Given: the volume per atom, formation energy and net spin moment per atom outside the frozen 4f shells of 14 crystals that contain iron, as calculated with PBE in VASP 6.6.1. The mean atomic mass needs no calculation of the crystal. The formula gives it.

```
crystal,structure,volume per atom (Å³),formation energy (eV/atom),mean atomic mass (u),"net moment per atom, without frozen 4f (μB)"
Er2Fe12P7,P-6,11.9,-0.74,58.2,0.0
HoFe4P2,P4_2/mnm,12.6,-0.71,64.3,0.5
DyFe6Si6,P6/mmm,12.7,-0.47,51.2,0.0
TmFe2SiC,Cmcm,12.9,-0.55,64.1,0.0
PrFeNi3B,P6/mmm,13.2,-0.30,63.9,0.0
Dy3Fe2Si7,Cmmm,16.7,-0.62,66.3,0.0
Sm3Ga2Fe6,Im-3m,16.9,-0.14,84.1,1.0
ErZrZnFe2,P4_2/mnm,17.6,-0.10,87.1,0.6
PrMn2Fe2Sn2,Pnnm,18.5,-0.04,85.7,1.4
PrErFeSi2,C2/m,20.0,-0.61,84.0,0.0
Sm3FeSi2,Pnma,23.1,-0.54,93.8,0.0
Tm3Fe3Bi4,Fdd2,23.6,-0.15,151.0,0.0
Tb9FeMo4,P6_3/mmc,24.1,0.17,133.6,0.1
Tb5Fe6Pb18,F-43m,25.3,0.01,167.6,0.3
```

The volume per atom ranges from 11.9 Å³ for Er2Fe12P7 to 25.3 Å³ for Tb5Fe6Pb18. Crystals with a higher mean atomic mass mostly have a larger volume per atom. The tendency does not hold for HoFe4P2 against PrFeNi3B. With a mean atomic mass of 64.3 u against 63.9 u, HoFe4P2 still has a volume per atom of 12.6 Å³, which is smaller than the 13.2 Å³ of PrFeNi3B.